Lattice parameter a and Fermi velocity of crystals of space group P4mm that contain copper

Listed below are 7 crystals of space group P4mm that contain copper together with their lattice parameter a and Fermi velocity, as obtained from calculations with PBE in CP2K 2026.2.

```
crystal,a (Å),mean Fermi velocity (×10⁵ m/s)
Al2CuRh,3.2677,4.81
NbAlNiCu,2.8259,4.34
AlCoCu2,2.9398,4.02
Ti2CuAu,3.2422,3.78
Ti2CuAg,3.1973,3.75
Ti2CuPt,3.2150,3.35
TiTaCuRu,3.0801,2.85
```

For the crystals considered here, the Fermi velocity and the lattice parameter a vary largely independently of each other. Of all crystals listed, Al2CuRh shows the largest lattice parameter a (3.2677 Å). At the other end of the range stands NbAlNiCu, with 2.8259 Å. The 4 crystals that contain titanium have a mean lattice parameter a of 3.1837 Å, compared with 3.0111 Å for the remaining ones.